**Calculated maximum atomic spin moment and gap between filled and empty levels for point defects in crystals that contain zirconium**

The table lists the maximum atomic spin moment and gap between filled and empty levels of 11 point defects in crystals that contain zirconium. I calculated all values with r2SCAN in the unnamed code. For the structures, I used the result of a relaxation with PBEsol done before these runs.

| crystal | crystal structure | defect | max. spin moment of an atom (μB) | gap between filled and empty levels (eV) |
|---|---|---|---|---|
| Zr3Ti2Pb5O15 | Cm | Ga-doped, cell of 25 atoms | 0.152 | 0.982 |
| BaZrO3 | P6_3/mmc | N-doped, cell of 30 atoms | 0.655 | 0.526 |
| ZrHfTiGeO8 | I-4 | Nb-doped, cell of 48 atoms | 0.542 | 0.661 |
| ZrTi3O8 | P2 | N-doped, cell of 24 atoms | 0.612 | 1.298 |
| ZrTiPb2O6 | Pmm2 | Ti-on-Pb antisite, cell of 30 atoms | 0.761 | 0.495 |
| ZrHf2TiO8 | C222 | N-doped, cell of 48 atoms | 0.591 | 1.276 |
| Ba2ZrHfO6 | P4/mmm | F interstitial, cell of 31 atoms | 0.625 | 0.548 |
| ZrHfTi2S8 | Pm | Ta-doped, cell of 24 atoms | 0.403 | 0.000 |
| K2ZrSb2S6 | P-3 | S-on-Sb antisite, cell of 33 atoms | 0.183 | 0.626 |
| ZrHf3O8 | P-4m2 | Ta-doped, cell of 48 atoms | 0.376 | 0.326 |
| Ba3ZrHf2O9 | P4/mmm | Ba vacancy (site 1 of 2), cell of 29 atoms | 0.144 | 0.000 |

In this table, the maximum atomic spin moment and the gap between filled and empty levels show no clear relation. Crystals that contain titanium (6 of them) average 0.785 eV in gap between filled and empty levels, while the others average 0.405 eV.